# Densities of states near the Fermi level of crystals with the half-Heusler structure

Below are densities of states near the Fermi level of 8 crystals with the half-Heusler structure. None of the values is measured. They were computed in FLEUR MaX-R8.1 with LDA. All crystal structures come from an earlier relaxation with PBEsol. Mean atomic mass is derived from the formula. It is not an output of the calculations.

```
crystal,mean atomic mass (u),DOS within 0.2 eV of the Fermi level (states/eV per atom)
MgNiSb,68.3,0.5
RuMoSi,75.0,0.2
MgPdSb,84.2,0.4
MgPtSb,113.7,0.4
CaHgBi,149.9,0.7
LuAuSn,163.5,0.1
YAuPb,164.4,0.1
LuHgSn,164.8,0.6
```

In this set, the mean atomic mass does not follow the density of states near the Fermi level in any clear way.